This table gives calculated surface energy, ionisation energy, electron affinity and band gap of 8 films that contain indium. The calculations were done with r2SCAN in VASP.

| crystal | crystal structure | film | surface energy (J/m²) | ionisation energy (eV) | electron affinity (eV) | band gap (eV) |
|---|---|---|---|---|---|---|
| ScAlIn2N4(010) | Cm | 3.4 Å | 1.4 | 4.870 | 2.815 | 2.06 |
| Ga2In3As5(100) | Imm2 | 4.2 Å | 0.5 | 5.423 | 3.576 | 1.85 |
| ScInN2(11-20) | P3m1 | 8.9 Å | 1.6 | 4.704 | 3.160 | 1.54 |
| Al2InBi2As(010) | Cm | 4.5 Å | 0.4 | 4.987 | 3.472 | 1.51 |
| InAgSe2(110) | I-42d | 8.6 Å | 0.3 | 5.888 | 4.456 | 1.43 |
| Al2In3As3P2(010) | Cm | 6.2 Å | 0.8 | 5.509 | 4.634 | 0.87 |
| InAlN2(11-20) | R3m | 5.0 Å | 1.8 | 5.012 | 4.246 | 0.77 |
| In2O3(010) | Pbcn | 11.0 Å | 1.6 | 6.580 | 5.849 | 0.73 |

For most crystals, the larger the electron affinity, the higher the ionisation energy. The trend does not always hold. ScInN2(11-20) has a larger electron affinity than ScAlIn2N4(010) (3.160 eV against 2.815 eV), yet its ionisation energy is lower: 4.704 eV compared with 4.870 eV. A mean ionisation energy of 4.862 eV holds for the 3 crystals that contain nitrogen. The rest average 5.677 eV.